Data set: band gaps of crystals of space group Amm2 that contain fluorine

What follows is a table of band gaps for 6 crystals of space group Amm2 that contain fluorine, computed with Quantum ESPRESSO at the rev-vdW-DF2 level. The column with the mean atomic mass is taken from the formula of each crystal rather than from the calculations.

\begin{tabular}{lrr}
\hline
crystal & mean atomic mass (u) & band gap (eV) \\
\hline
NbInF8 & 35.97 & 3.665 \\
SnPbSbF & 116.67 & 0.000 \\
MoSiN2F4 & 28.51 & 2.364 \\
ScNbF8 & 28.98 & 4.110 \\
SnPbPF & 93.97 & 0.000 \\
NbAlF8 & 27.19 & 4.222 \\
\hline
\end{tabular}

Averaged over the 3 crystals that contain niobium, the band gap is 3.999 eV. For the remaining crystals the mean is 0.788 eV. A larger band gap mostly goes together with a lower mean atomic mass in this set, with some exceptions. An example that runs the other way is NbInF8, whose band gap of 3.665 eV is larger than the 2.364 eV of MoSiN2F4, while its mean atomic mass, 35.97 u, is higher than the 28.51 u found for MoSiN2F4.

The calculations say nothing about whether each of these crystals can be made, and a number of them exist only on paper.